### Calculated density of states near the Fermi level and work function of films with (11-20) faces that contain nitrogen

This table collects calculated density of states near the Fermi level and work function for 7 films with (11-20) faces that contain nitrogen, obtained with WC in SIESTA 5.4.2. Before these calculations, the structures were relaxed with PBEsol.

| crystal | crystal structure | film | DOS within 0.2 eV of the Fermi level (states/eV per atom) | work function (eV) |
|---|---|---|---|---|
| Zr2Ti2CN3(11-20) | R3m | 4.7 Å | 0.390 | 2.970 |
| Ti2CN(11-20) | R-3m | 9.0 Å | 0.435 | 3.371 |
| ZrN(11-20) | NiAs type | 11.1 Å | 0.557 | 3.107 |
| NbVN2(11-20) | P3m1 | 9.2 Å | 0.715 | 3.667 |
| Ru2N(11-20) | R-3m | 6.8 Å | 1.108 | 4.421 |
| VN(11-20) | WC type | 6.8 Å | 0.659 | 3.846 |
| TaN(11-20) | WC type | 7.3 Å | 0.525 | 4.083 |

The values of work function span from 4.421 eV for Ru2N(11-20) down to 2.970 eV for Zr2Ti2CN3(11-20). Crystals with a higher density of states near the Fermi level tend to have a larger work function. An exception appears when NbVN2(11-20) is compared with TaN(11-20). With a density of states near the Fermi level of 0.715 states/eV per atom against 0.525 states/eV per atom, NbVN2(11-20) has the higher density of states near the Fermi level, while its work function (3.667 eV) is smaller than that of TaN(11-20) (4.083 eV).